Table of surface energy, mean nearest-neighbour distance, density of states near the Fermi level and work function for films with (010) faces

Listed below are 13 films with (010) faces with their surface energy, mean nearest-neighbour distance, density of states near the Fermi level and work function, all calculated in GPAW with PBEsol.

| crystal | crystal structure | film | surface energy (J/m²) | mean nearest-neighbour distance (Å) | DOS within 0.2 eV of the Fermi level (states/eV per atom) | work function (eV) |
|---|---|---|---|---|---|---|
| MgCu2O3(010) | Pmmn | 14.0 Å | 1.4 | 1.958 | 0.518 | 5.6 |
| Ti2CN(010) | Pmmn | 4.2 Å | 1.8 | 2.060 | 0.399 | 3.2 |
| TiSiGe(010) | P2_1/c | 4.9 Å | 1.9 | 2.478 | 0.651 | 4.0 |
| HfTiSi2(010) | P2_1/m | 5.5 Å | 2.1 | 2.484 | 0.522 | 4.0 |
| PdPt5Ge3(010) | Amm2 | 5.9 Å | 1.6 | 2.512 | 0.405 | 5.1 |
| Ta3As2P(010) | Imm2 | 15.2 Å | 2.8 | 2.528 | 0.349 | 4.8 |
| NbWSi3Ge(010) | Amm2 | 4.6 Å | 2.2 | 2.531 | 0.723 | 4.3 |
| AlRu3(010) | Immm | 4.3 Å | 2.1 | 2.539 | 1.106 | 4.8 |
| MnMo(010) | Cmmm | 12.7 Å | 2.9 | 2.542 | 1.136 | 4.7 |
| WSiGe(010) | Cm | 6.9 Å | 2.2 | 2.545 | 0.672 | 4.4 |
| NbAl6W(010) | C2/m | 7.7 Å | 2.0 | 2.645 | 0.501 | 4.5 |
| Nb2WMo3(010) | Cmm2 | 6.8 Å | 3.0 | 2.689 | 0.971 | 4.8 |
| HfTa3(010) | Cmmm | 4.7 Å | 2.3 | 2.740 | 1.772 | 4.6 |

The largest mean nearest-neighbour distance is found for HfTa3(010) and the smallest for MgCu2O3(010), with 2.740 Å and 1.958 Å. Crystals with a larger mean nearest-neighbour distance tend to have a higher surface energy, though not in every case. NbAl6W(010) has a larger mean nearest-neighbour distance than Ta3As2P(010) (2.645 Å against 2.528 Å). Its surface energy, at 2.0 J/m², is nevertheless lower than the 2.8 J/m² of Ta3As2P(010).